## Computed ionisation energy, energy above the bulk and minimum direct gap across single layers

None of the values below were measured. The ionisation energy, energy above the bulk and minimum direct gap of these 13 single layers were calculated with PBE+D3(BJ) in ABINIT 10.8.3.

```
crystal,ionisation energy (eV),energy above the bulk (J/m²),minimum direct gap (eV)
BiSbS2I2,6.2,0.6,1.9
Sb2S3,5.8,0.4,1.0
GaGeTe,5.0,0.3,1.0
SnS2,6.8,0.3,1.8
InTe,5.5,0.3,1.7
InSe,6.0,0.3,1.7
InAgI4,5.5,0.2,0.9
CdI2,6.3,0.2,2.7
LiBiBr4,7.0,0.2,2.7
ZnCdCl4,7.8,0.2,4.1
MgCl2,8.2,0.2,6.1
PbI2,6.3,0.2,2.9
MgCdCl4,7.9,0.2,4.3
```

MgCl2 tops the list for minimum direct gap with 6.1 eV, while InAgI4 comes last with 0.9 eV. By and large, the higher the ionisation energy, the larger the minimum direct gap. Not every pair fits. With an ionisation energy of 5.8 eV, Sb2S3 is ahead of InTe at 5.5 eV, but its minimum direct gap of 1.0 eV is smaller than the 1.7 eV of InTe. Among the 3 crystals that contain chlorine, the mean minimum direct gap is 4.8 eV. For all the others it is 1.8 eV.